All values in the table are calculated results: the lattice thermal conductivity at 300 K and density of 6 crystals of space group P3m1, obtained with PBEsol in the unnamed code.

| crystal | lattice thermal conductivity at 300 K (W/(m K)) | density (g/cm³) |
|---|---|---|
| Si5Ge | 59.2 | 2.89 |
| AlGa2InP4 | 34.4 | 3.92 |
| GaB2Sb3 | 28.9 | 6.02 |
| Zn2CdSe3 | 5.3 | 5.49 |
| InCuSe2 | 4.8 | 5.81 |
| AlGaBiAs | 4.7 | 5.84 |

The density ranges from 2.89 g/cm³ for Si5Ge up to 6.02 g/cm³ for GaB2Sb3. When we compare the density with the lattice thermal conductivity at 300 K, we see that a higher density usually comes with a lower lattice thermal conductivity at 300 K. This does not hold for GaB2Sb3 and InCuSe2, though: the density of GaB2Sb3 is higher (6.02 g/cm³ compared with 5.81 g/cm³), yet its lattice thermal conductivity at 300 K is higher than that of InCuSe2 (28.9 W/(m K) compared with 4.8 W/(m K)).